# Films with (100) faces: maximum atomic spin moment and work function

Let us work through a set of 10 films with (100) faces. Their maximum atomic spin moment and work function were calculated with the unnamed plane-wave code at the r2SCAN level and are listed below. A relaxation with PBE provided the crystal structures for these calculations.

| crystal | crystal structure | film | max. spin moment of an atom (μB) | work function (eV) |
|---|---|---|---|---|
| Co2Cu(100) | I4/mmm | 6.4 Å | 2.1 | 4.38 |
| GdPdRuSi2(100) | I-4m2 | 6.1 Å | 7.2 | 4.12 |
| Ni3Pt(100) | C2/m | 12.7 Å | 1.0 | 4.96 |
| VO2(100) | P4_2/mnm | 9.2 Å | 1.1 | 6.04 |
| Fe3C(100) | – | 8 Å, Fe at the surface | 2.9 | 4.01 |
| GdCuAs2(100) | P4/nmm | 7.9 Å | 7.0 | 4.00 |
| GdPd2P2(100) | I4/mmm | 4.1 Å | 7.0 | 3.98 |
| FeCo5Ru(100) | – | 8 Å, Ru at the surface | 3.0 | 4.45 |
| Mn2AlSb(100) | P2_1 | 14.8 Å | 3.7 | 4.25 |
| FeCo(100) | Cmmm | 8.5 Å | 3.2 | 3.78 |

If we sort by maximum atomic spin moment, GdPdRuSi2(100) comes out on top with 7.2 μB and Ni3Pt(100) ends up last with 1.0 μB. Now compare maximum atomic spin moment with work function. On the whole, the crystals with a larger maximum atomic spin moment are the ones whose work function is smaller.

An exception appears with GdPdRuSi2(100) and FeCo(100). Although GdPdRuSi2(100) has the larger maximum atomic spin moment (7.2 μB against 3.2 μB), its work function of 4.12 eV is larger than the 3.78 eV of FeCo(100). Splitting the table helps here. The 3 crystals that contain gadolinium average 7.1 μB in maximum atomic spin moment, while the rest average 2.4 μB.